The table lists elastic constant C44 and Fermi velocity for 11 crystals of space group P3m1, calculated with PBEsol in GPAW.

```
crystal	C44 (GPa)	mean Fermi velocity (×10⁵ m/s)
TiCu	41	2.032
ZrWC	56	2.090
InAuTe2	8	3.310
HfWSi	89	3.431
AlNiRh	72	4.351
SiGeSn2	23	4.416
TiWN	128	5.463
ZrWN	110	6.337
TaWN	111	6.343
WMoC	156	6.557
TaWC	165	6.769
```

The elastic constant C44 ranges from 8 GPa for InAuTe2 to 165 GPa for TaWC. In most cases, the elastic constant C44 increases as the Fermi velocity does. An exception: the Fermi velocity of InAuTe2 is higher than that of TiCu (3.310 ×10⁵ m/s against 2.032 ×10⁵ m/s), whereas its elastic constant C44 is lower (8 GPa against 41 GPa). Of the crystals listed, 7 contain tungsten. Their mean elastic constant C44 is 116 GPa, compared with 36 GPa for the others.